Listed are 7 crystals that contain boron with their net spin moment per atom, degree of spin polarisation near the Fermi level and density of states near the Fermi level, each calculated with PBE in FLEUR MaX-R8.1. The geometries come from an earlier relaxation with PBEsol.

```
crystal	structure	net moment per atom (μB)	degree of spin polarisation (%)	DOS within 0.2 eV of the Fermi level (states/eV per atom)
NdIr3B2	P6/mmm	0.6	92.1	2.0
ErCoAuB2	I-4m2	0.5	82.5	3.3
FePdB2	Imma	0.2	47.8	0.5
FeNiB2	Imma	0.2	38.5	0.4
FeCoNi2B2	Fmm2	0.5	36.1	0.9
MnCo2NiB2	Cm	0.6	23.5	1.0
CoNi2PtB2	Fmm2	0.2	8.0	0.6
```

- The density of states near the Fermi level ranges from 0.4 states/eV per atom for FeNiB2 to 3.3 states/eV per atom for ErCoAuB2.
- Crystals with a higher density of states near the Fermi level tend to have a larger net spin moment per atom as well.
- An exception is ErCoAuB2: its density of states near the Fermi level is higher than that of MnCo2NiB2 (3.3 states/eV per atom against 1.0 states/eV per atom), yet its net spin moment per atom is smaller (0.5 μB against 0.6 μB).
- The 4 crystals that contain nickel have a mean density of states near the Fermi level of 0.7 states/eV per atom, the others one of 1.9 states/eV per atom.